### Crystals that contain oxygen: density, formation energy, density of states near the Fermi level and mean nearest-neighbour distance

The data cover 13 crystals that contain oxygen. For each one the table gives the density, formation energy, density of states near the Fermi level and mean nearest-neighbour distance. We calculated them with r2SCAN, using VASP.

\begin{tabular}{lrrrr}
\hline
crystal & density (g/cm³) & formation energy (eV/atom) & DOS within 0.2 eV of the Fermi level (states/eV per atom) & mean nearest-neighbour distance (Å) \\
\hline
In2CdSnO6 (P-6m2) & 6.673 & -1.51 & 0.085 & 2.08 \\
MgCdCo2O4 (Pm) & 5.151 & -1.56 & 0.106 & 1.99 \\
HfTaSnO6 (Imm2) & 9.854 & -2.75 & 0.114 & 2.15 \\
CoPtO2 (R-3m) & 11.559 & -1.09 & 0.131 & 1.92 \\
Sr2FeWO6 (Fm-3m) & 6.802 & -2.69 & 0.181 & 2.12 \\
BiSbO4 (P-4m2) & 8.624 & -1.20 & 0.195 & 2.16 \\
BaSrRu2O6 (P4/mmm) & 6.886 & -2.06 & 0.248 & 2.15 \\
MgCuO2 (Cmme) & 5.339 & -1.86 & 0.259 & 2.01 \\
MgCuO2 (I4\_1/amd) & 5.239 & -1.83 & 0.333 & 2.01 \\
Zr3O (R-3c) & 6.681 & -1.55 & 0.374 & 2.27 \\
LaTi2BiO6 (R32) & 7.328 & -2.89 & 0.402 & 2.09 \\
Sr2CrSnO6 (Fm-3m) & 5.958 & -2.54 & 0.429 & 2.10 \\
InCu2BO4 (I-4) & 6.138 & -1.38 & 0.461 & 1.71 \\
\hline
\end{tabular}

Among these crystals, the density of states near the Fermi level of InCu2BO4 is highest, at 0.461 states/eV per atom. The density of states near the Fermi level of In2CdSnO6 is lowest, at 0.085 states/eV per atom. The density does not follow the density of states near the Fermi level in any clear way in these data. Of the crystals listed, 3 contain copper. On average their density of states near the Fermi level is 0.351 states/eV per atom. The other crystals average 0.227 states/eV per atom.